For 11 crystals that contain barium, we report the density and mean nearest-neighbour distance as obtained from calculations with PBEsol, run in GPAW 26.7.0. The mean atomic mass is included for reference and comes from the formula, not from the calculations.

| crystal | mean atomic mass (u) | density (g/cm³) | mean nearest-neighbour distance (Å) |
|---|---|---|---|
| BaPO3 (I4/mmm) | 43 | 5.517 | 1.90 |
| BaH2 (P6_3/mmc) | 46 | 4.758 | 2.66 |
| Ba2PtH6 (Cmce) | 53 | 6.359 | 2.08 |
| Ba3P2S8 (P-3m1) | 56 | 3.766 | 2.29 |
| BaSbO3 (C2/m) | 61 | 6.763 | 2.19 |
| BaFe2P2 (I4/mmm) | 62 | 5.931 | 2.41 |
| BaMn2As2 (I4/mmm) | 79 | 6.256 | 2.64 |
| BaPd2AsP (P4/mmm) | 91 | 7.321 | 2.66 |
| BaMn2Sb2 (I4/mmm) | 98 | 6.617 | 2.82 |
| Ba4As3 (I-43d) | 111 | 5.374 | 3.28 |
| BaSrHgBi2 (Ima2) | 169 | 7.599 | 3.13 |

Across the table, crystals with a larger mean nearest-neighbour distance tend to have a higher mean atomic mass as well, although the trend is not strict. Set against BaSbO3, BaH2 breaks the pattern: with 2.66 Å its mean nearest-neighbour distance is larger than the 2.19 Å of BaSbO3, but with 46 u its mean atomic mass is lower than the 61 u of BaSbO3. Of all entries, Ba4As3 has the largest mean nearest-neighbour distance, at 3.28 Å, while BaPO3 has the smallest mean nearest-neighbour distance, at 1.90 Å.